**Calculated mean nearest-neighbour distance, minimum optical phonon frequency and Young's modulus of crystals that contain lead**

Using UPET with PET-OMAD-S, we computed the mean nearest-neighbour distance, minimum optical phonon frequency and Young's modulus for a set of 10 crystals that contain lead, listed in the table that follows. The mean atomic mass listed for each crystal is fixed by its formula and is not an outcome of the calculations.

```json
[
  {"crystal": "Ni3Pb", "structure": "Cu3Au type", "mean nearest-neighbour distance (Å)": 2.6545, "mean atomic mass (u)": 95.82, "min. optical phonon at Γ (cm⁻¹)": 106.22, "Young's modulus (GPa)": 162},
  {"crystal": "Ni3Pb2O2", "structure": "R-3m", "mean nearest-neighbour distance (Å)": 2.1032, "mean atomic mass (u)": 88.93, "min. optical phonon at Γ (cm⁻¹)": 62.85, "Young's modulus (GPa)": 91},
  {"crystal": "Si2Ge3Pb", "structure": "I-4m2", "mean nearest-neighbour distance (Å)": 2.4681, "mean atomic mass (u)": 80.21, "min. optical phonon at Γ (cm⁻¹)": 46.61, "Young's modulus (GPa)": 69},
  {"crystal": "CdSnPbSe3", "structure": "P3m1", "mean nearest-neighbour distance (Å)": 2.9096, "mean atomic mass (u)": 112.54, "min. optical phonon at Γ (cm⁻¹)": 51.56, "Young's modulus (GPa)": 61},
  {"crystal": "Ba3PbO", "structure": "Pm-3m", "mean nearest-neighbour distance (Å)": 2.9399, "mean atomic mass (u)": 127.04, "min. optical phonon at Γ (cm⁻¹)": 35.35, "Young's modulus (GPa)": 59},
  {"crystal": "CdAg5Pb2", "structure": "Pmm2", "mean nearest-neighbour distance (Å)": 2.8961, "mean atomic mass (u)": 133.27, "min. optical phonon at Γ (cm⁻¹)": 36.30, "Young's modulus (GPa)": 49},
  {"crystal": "GePb2C", "structure": "R3m", "mean nearest-neighbour distance (Å)": 2.4124, "mean atomic mass (u)": 124.76, "min. optical phonon at Γ (cm⁻¹)": 37.89, "Young's modulus (GPa)": 49},
  {"crystal": "GePb2C", "structure": "P3m1", "mean nearest-neighbour distance (Å)": 2.4177, "mean atomic mass (u)": 124.76, "min. optical phonon at Γ (cm⁻¹)": 38.21, "Young's modulus (GPa)": 46},
  {"crystal": "Ge2SnPb", "structure": "P-4m2", "mean nearest-neighbour distance (Å)": 2.6795, "mean atomic mass (u)": 117.79, "min. optical phonon at Γ (cm⁻¹)": 20.81, "Young's modulus (GPa)": 46},
  {"crystal": "Pt2PbTeS2", "structure": "P-4m2", "mean nearest-neighbour distance (Å)": 2.4521, "mean atomic mass (u)": 131.51, "min. optical phonon at Γ (cm⁻¹)": 10.42, "Young's modulus (GPa)": 30}
]
```

- Sorting the table by minimum optical phonon frequency shows that the Young's modulus mostly increases along with it, in the sense that a higher minimum optical phonon frequency tends to go with a higher Young's modulus.
- Not every crystal fits, though. GePb2C (P3m1) has a minimum optical phonon frequency of 38.21 cm⁻¹ against 35.35 cm⁻¹ for Ba3PbO, but its Young's modulus, at 46 GPa, is lower than the 59 GPa of Ba3PbO.
- The highest Young's modulus belongs to Ni3Pb and the lowest Young's modulus to Pt2PbTeS2, with 162 GPa and 30 GPa respectively.